Calculations with B3LYP in PySCF have now been completed for 6 crystals of space group Pmm2, and the table presents the resulting minimum direct gaps. The structures used here were relaxed beforehand with PBE. The column for mean atomic mass requires no calculation, since it is determined by the formula. Calculations of this type do not indicate whether each of these crystals can be synthesised. Some are known only on paper.

\begin{tabular}{lrr}
\hline
crystal & mean atomic mass (u) & minimum direct gap (eV) \\
\hline
B4P3N & 18.8 & 2.369 \\
B4As3N & 35.3 & 1.676 \\
Ca3SbAs & 63.4 & 1.792 \\
YTlSeO & 97.1 & 2.508 \\
BaPbPI & 125.6 & 1.776 \\
BaPbAsI & 136.6 & 1.738 \\
\hline
\end{tabular}

A comparison of minimum direct gap and mean atomic mass across the table reveals no clear trend. For Ca3SbAs and BaPbPI, the minimum direct gaps agree closely, at 1.792 eV and 1.776 eV, whereas the mean atomic masses, 63.4 u and 125.6 u, are clearly distinct. The 3 crystals that contain arsenic have a mean minimum direct gap of 1.735 eV, compared with 2.218 eV for the others.